## Table of lattice parameter a and band gap for crystals of space group I-4m2 that contain selenium

For 8 crystals of space group I-4m2 that contain selenium we calculated lattice parameter a and band gap with PBE, using the unnamed code, and collected the results in the table.

```
crystal    a (Å)  band gap (eV)
Cd5TeSe4    4.45            0.4
Zn5TeSe4    4.13            0.9
GaInGeSe4   5.62            0.0
RbZn2AsSe   4.58            0.0
Hg5TeSe4    4.50            0.0
ScGaGeSe4   5.46            0.0
Mg2ZnSe2S   4.11            2.0
GaGeBiSe4   5.72            0.0
```

- The largest lattice parameter a in the table belongs to GaGeBiSe4, at 5.72 Å. At the other end is Mg2ZnSe2S, with 4.11 Å.
- In most pairs, the crystal with the larger band gap has the smaller lattice parameter a.
- For the 3 crystals that contain germanium, the mean lattice parameter a is 5.60 Å. For all other crystals it is 4.35 Å.